### Formation energy, density of states near the Fermi level and lattice parameter a computed for crystals of space group P4/mmm that contain silver

Calculated values of formation energy, density of states near the Fermi level and lattice parameter a for 7 crystals of space group P4/mmm that contain silver follow. Method: r2SCAN+SOC, program: the unnamed code. Mean atomic mass needs no calculation. The formula fixes it.

| crystal | formation energy (eV/atom) | DOS within 0.2 eV of the Fermi level (states/eV per atom) | mean atomic mass (u) | a (Å) |
|---|---|---|---|---|
| Al5Ag | 0.0031 | 0.343 | 40.5 | 2.8561 |
| AgPd2Sn | -0.3100 | 0.580 | 109.9 | 3.9992 |
| Cu5Ag | 0.0616 | 0.285 | 70.9 | 2.6561 |
| AgPt5 | 0.0107 | 1.243 | 180.5 | 2.7843 |
| In5Ag | 0.0086 | 0.407 | 113.7 | 3.2642 |
| Y3Zn2Ag | -0.3871 | 0.767 | 84.2 | 3.5764 |
| La2CuAg | -0.1911 | 0.889 | 112.3 | 3.7272 |

A larger lattice parameter a tends to go with a lower formation energy in this set. Compare AgPd2Sn with Y3Zn2Ag: lattice parameter a 3.9992 Å and 3.5764 Å, formation energy -0.3100 eV/atom and -0.3871 eV/atom. Here the larger lattice parameter a comes with the higher formation energy.